The table below covers 6 crystals of space group R-3. For each one it gives the elastic constant C33, bulk modulus, minimum direct gap and Young's modulus as I computed them with r2SCAN in the unnamed plane-wave code.

| crystal | C33 (GPa) | bulk modulus (GPa) | minimum direct gap (eV) | Young's modulus (GPa) |
|---|---|---|---|---|
| Ba2LaSbO6 | 179.7 | 127.95 | 4.9 | 69 |
| AlCuC2O6 | 123.9 | 110.48 | 1.8 | 79 |
| MgSnO3 | 247.0 | 160.11 | 3.7 | 216 |
| Li2NbSbO6 | 290.1 | 156.52 | 3.9 | 264 |
| Li2NbVO6 | 308.5 | 155.79 | 1.7 | 270 |
| ScAlO3 | 349.0 | 216.83 | 5.1 | 275 |

I get the highest bulk modulus for ScAlO3, 216.83 GPa, and the lowest bulk modulus for AlCuC2O6, 110.48 GPa. Crystals with a higher elastic constant C33 mostly have a higher bulk modulus as well, though not in every case. One case that doesn't fit is Li2NbVO6 compared with MgSnO3. The elastic constant C33 of Li2NbVO6 is 308.5 GPa and that of MgSnO3 is 247.0 GPa, but the bulk modulus of Li2NbVO6 (155.79 GPa) is lower than the 160.11 GPa of MgSnO3.

These results don't settle whether each crystal can be made, and some of them are purely hypothetical.